**Calculated Young's modulus, elastic constant C44 and Grüneisen parameter for crystals that contain indium**

We use UPET with PET-OMAD-S to calculate the Young's modulus, elastic constant C44 and Grüneisen parameter of 7 crystals that contain indium. The table shows the results.

```
crystal	structure	Young's modulus (GPa)	C44 (GPa)	Grüneisen parameter at 300 K
AlInHgSe4	I-4	42.6	25	0.46
InBN2	I-42d	305.9	168	0.92
LiInGe	half-Heusler	75.9	35	1.48
LiIn2Ru	Heusler	113.7	72	1.75
YIn	CsCl type	60.6	46	1.79
ScIn3N4	Pm-3m	270.5	125	2.03
YInAg2	Heusler	70.0	42	2.25
```

In this table, the Grüneisen parameter and the elastic constant C44 show no clear relation. The Grüneisen parameter ranges from 0.46 for AlInHgSe4 up to 2.25 for YInAg2.